The following table gives the band gap, work function, mean nearest-neighbour distance and surface energy of 8 films with (11-20) faces, as calculated with PBE in GPAW.

| crystal | crystal structure | film | band gap (eV) | work function (eV) | mean nearest-neighbour distance (Å) | surface energy (J/m²) |
|---|---|---|---|---|---|---|
| Mo2C(11-20) | P-3m1 | 6.1 Å | 0.000 | 4.1 | 2.06 | 3.0 |
| TiNbC(11-20) | P3m1 | 6.2 Å | 0.000 | 3.3 | 2.07 | 2.8 |
| CoCu(11-20) | R-3m | 3.7 Å | 0.000 | 4.4 | 2.38 | 2.0 |
| AlCu(11-20) | R-3m | 5.6 Å | 0.000 | 4.0 | 2.50 | 1.1 |
| InCuAuSb(11-20) | P3m1 | 8.6 Å | 0.000 | 4.5 | 2.67 | 0.7 |
| TaPbSe2(11-20) | P-6m2 | 3.5 Å | 0.000 | 4.5 | 2.68 | 0.7 |
| GaSe(11-20) | NiAs type | 5.8 Å | 0.000 | 5.0 | 2.71 | 0.4 |
| Bi(11-20) | R-3m | 4.6 Å | 0.000 | 4.0 | 3.07 | 0.2 |

The mean nearest-neighbour distance and the surface energy tended to move in opposite directions: where the mean nearest-neighbour distance was larger, the surface energy was usually lower. The mean nearest-neighbour distance ranged from 2.06 Å for Mo2C(11-20) to 3.07 Å for Bi(11-20).